**Computed band gaps for crystals of two elements**

Listed below are the band gaps of 8 crystals of two elements, as calculated in VASP with HSEsol. Prior to these calculations, the crystal structures were relaxed with PBE. The column for the mean atomic mass is derived from the formula of each crystal rather than from the calculations.

```
crystal  structure  band gap (eV)  mean atomic mass (u)
LiCl     rock salt          7.529                 21.20
Hf8O13         R-3          1.399                 77.90
CdSb     NiAs type          0.000                117.09
TaTe4       P4/mcc          0.000                138.27
Cu2O         Pn-3m          1.907                 47.70
Si2Ge        I-4m2          1.066                 42.93
MgF2      fluorite          8.220                 20.77
WO3      ReO3 type          1.356                 57.96
```

In most cases, a higher mean atomic mass is accompanied by a smaller band gap. Compared with Si2Ge, Hf8O13 has the higher mean atomic mass (77.90 u against 42.93 u) and nevertheless the larger band gap (1.399 eV against 1.066 eV), contrary to the tendency.